# Calculated maximum shift of a host atom and outward shift of the neighbours of point defects in crystals that contain oxygen

The following table summarizes the maximum shift of a host atom and outward shift of the neighbours calculated for 16 point defects in crystals that contain oxygen, where every calculation used MACE-MPA-0 in MACE.

\begin{tabular}{lrrrr}
\hline
crystal & crystal structure & defect & max. shift of a host atom (Å) & mean outward shift of neighbours (Å) \\
\hline
TiO2 & I4\_1/amd & Ti vacancy, +2.4\% biaxial strain in the (001) plane, cell of 23 atoms & 1.37 & -0.008 \\
LiCo2O4 & P2/m & O vacancy (5-fold site), cell of 27 atoms & 0.50 & 0.122 \\
Cu5Ag3O4 & Cm & O vacancy (next to 2 Cu), cell of 23 atoms & 0.46 & -0.292 \\
TiVO3 & R3c & Ti vacancy, cell of 39 atoms & 0.31 & 0.239 \\
K2TaNbO6 & Pm & O vacancy (site 2 of 5), cell of 29 atoms & 0.29 & 0.116 \\
NiSb2O4 & P4\_2/mbc & Ni-on-Sb antisite, cell of 28 atoms & 0.25 & 0.014 \\
Li2TiO3 & C2/c & Li-on-Ti antisite, cell of 36 atoms & 0.17 & 0.121 \\
HfVO4 & Pmn2\_1 & V-on-Hf antisite, cell of 24 atoms & 0.17 & -0.073 \\
Ba3Zr2O7 & I4/mmm & Ba vacancy (9-fold site), cell of 23 atoms & 0.13 & 0.068 \\
BaZrO3 & cubic perovskite & Ba vacancy, cell of 39 atoms & 0.13 & 0.134 \\
Mg3ZnO4 & Pmmm & Mg vacancy (site 1 of 2), cell of 31 atoms & 0.12 & 0.115 \\
La2O3 & P-3m1 & O vacancy (6-fold site), cell of 29 atoms & 0.12 & 0.105 \\
MgZnCdO3 & P3m1 & Cd vacancy, cell of 23 atoms & 0.10 & 0.088 \\
Li3Al2GaO6 & C2/m & Ga-on-Al antisite, cell of 48 atoms & 0.06 & 0.063 \\
MgZn4CdO6 & P2/m & Mg-on-Zn antisite (site 2 of 2), cell of 24 atoms & 0.03 & -0.025 \\
MnCr2O4 & spinel & Cr-on-Mn antisite, cell of 28 atoms & 0.01 & 0.008 \\
\hline
\end{tabular}

- The maximum shift of a host atom ranges from 0.01 Å for the Cr-on-Mn antisite in MnCr2O4 to 1.37 Å for the Ti vacancy in TiO2.
- The data do not reveal a clear dependence of the maximum shift of a host atom on the outward shift of the neighbours.
- A mean maximum shift of a host atom of 0.62 Å is found for the 3 crystals that contain titanium, against 0.18 Å for the remaining crystals.